For 9 crystals that contain platinum, the density of states near the Fermi level, mean nearest-neighbour distance and formation energy were calculated with PBEsol using VASP 6.6.1. The results are collected in the following table. The column for mean atomic mass requires no calculation, since it is determined by the chemical formula.

```
crystal	mean atomic mass (u)	DOS within 0.2 eV of the Fermi level (states/eV per atom)	mean nearest-neighbour distance (Å)	formation energy (eV/atom)
YPt2Si2 (I4/mmm)	107	0.58	2.53	-1.0886
Al3NiPtRh (P4mm)	73	0.37	2.54	-0.8954
Pt2Ir2SiGe3 (Pm)	128	0.15	2.45	-0.5431
MnPtSn (half-Heusler)	123	0.62	2.65	-0.2747
ZnPtP2 (R3m)	81	0.44	2.29	-0.1100
PtSb4 (Ccce)	136	0.58	2.80	-0.0971
Co2Ni2PdPt3 (P4mm)	116	1.28	2.60	-0.0519
Mn3Pt2W3 (P-6m2)	138	0.95	2.59	-0.0501
Cu6PtIr (P-6m2)	96	0.61	2.56	0.0282
```

As a rule, though not without exceptions, a larger mean nearest-neighbour distance is accompanied by a higher density of states near the Fermi level. A counterexample is provided by PtSb4 and Mn3Pt2W3. The former has the larger mean nearest-neighbour distance, 2.80 Å as opposed to 2.59 Å, but the lower density of states near the Fermi level, 0.58 states/eV per atom as opposed to 0.95 states/eV per atom.